Below: elastic constant C12 and shear modulus for 11 crystals of space group P4/mmm, as calculated with rigid-ion Morse in LAMMPS.

| crystal | C12 (GPa) | shear modulus (GPa) |
|---|---|---|
| BaCaGe2O6 | 171.2 | 102.8 |
| TiZn2SiO6 | 81.3 | 102.3 |
| BaSrZr2O6 | 78.6 | 101.7 |
| BaSr2Zr3O9 | 76.5 | 101.4 |
| Sr2ZrTiO6 | 117.4 | 97.4 |
| MgCo3O4 | 82.2 | 96.0 |
| BaSrTi2O6 | 131.0 | 90.6 |
| SrZnSn2O6 | 84.8 | 86.7 |
| Nd2TiZnO6 | 92.2 | 84.7 |
| SrAl2SnO6 | 206.4 | 72.5 |
| SrMgO2 | 78.6 | 55.0 |

In this table, knowing the elastic constant C12 of a crystal said little about its shear modulus. At the top of the range for elastic constant C12 stood SrAl2SnO6 with 206.4 GPa, and at the bottom stood BaSr2Zr3O9 with 76.5 GPa.